### A comparison of crystals of space group Cm by formation energies

For this report I calculated the formation energies of 7 crystals of space group Cm with PBE, using GPAW, and the results are collected in the table. The column with the mean atomic mass only depends on the formula, so it is not a calculated result.

```
crystal	mean atomic mass (u)	formation energy (eV/atom)
NbVAs4	73.92	-0.460
Zn3Cd2Se2S3	67.51	-0.713
MgCd5O6	56.86	-1.257
Ce2CdPt2Pb	165.00	-0.697
GePb3C6	76.63	0.892
GeSnSb2Se5	92.19	-0.261
Zn3Cd5S8	63.42	-0.705
```

Of all the crystals in the table, GePb3C6 has the highest formation energy (0.892 eV/atom) and MgCd5O6 the lowest (-1.257 eV/atom). As far as I can see, the formation energy tends to be higher where the mean atomic mass is higher, with some exceptions.

For Ce2CdPt2Pb and GePb3C6, the relation is reversed. The mean atomic mass of Ce2CdPt2Pb is higher (165.00 u against 76.63 u), but its formation energy is lower (-0.697 eV/atom against 0.892 eV/atom). The mean formation energy is -0.843 eV/atom among the 4 crystals that contain cadmium and 0.057 eV/atom among those that do not.